For each of 13 calcium-doped crystals, the table shows the change in volume per atom, distance to the site's neighbours and gap between filled and empty levels. These are calculated values (r2SCAN, the unnamed code).

| crystal | crystal structure | defect | change in volume (%) | mean distance to neighbours (Å) | gap between filled and empty levels (eV) |
|---|---|---|---|---|---|
| Na3AgO2 | Ibam | Ca-doped, cell of 24 atoms | 3.1 | 2.31 | 0.000 |
| BaY2O4 | spinel | Ca-doped, cell of 56 atoms | -1.3 | 2.32 | 3.960 |
| ScN | rock salt | Ca-doped, cell of 54 atoms | 0.9 | 2.36 | 0.000 |
| ZrO2 | Pca2_1 | Ca-doped, cell of 24 atoms | 3.2 | 2.37 | 0.165 |
| Sr3V2O8 | R-3m | Ca-doped, cell of 52 atoms | -0.6 | 2.48 | 4.078 |
| LiC | Immm | Ca-doped, −1% biaxial strain in the (001) plane, cell of 64 atoms | 1.9 | 2.53 | 0.000 |
| Mg2AlAgS4 | I-42m | Ca-doped, cell of 64 atoms | 1.0 | 2.67 | 2.908 |
| GaP | zinc blende | Ca-doped, cell of 32 atoms | 3.1 | 2.69 | 0.000 |
| CdS | zinc blende | Ca-doped, cell of 32 atoms | 1.3 | 2.69 | 1.689 |
| PbS | rock salt | Ca-doped, cell of 54 atoms | -0.4 | 2.89 | 0.813 |
| GaSb | zinc blende | Ca-doped, cell of 32 atoms | 2.9 | 2.97 | 0.000 |
| MgTe | R3m | Ca-doped, cell of 42 atoms | 1.3 | 3.02 | 3.131 |
| PbTe | rock salt | Ca-doped, cell of 32 atoms | -0.2 | 3.23 | 1.113 |

The gap between filled and empty levels mostly goes down as the change in volume per atom goes up. The tendency does not hold for Ca-doped MgTe and Ca-doped PbS. With 1.3 %, Ca-doped MgTe has a larger change in volume per atom than Ca-doped PbS (-0.4 %), while its gap between filled and empty levels, 3.131 eV, is larger than that of Ca-doped PbS (0.813 eV).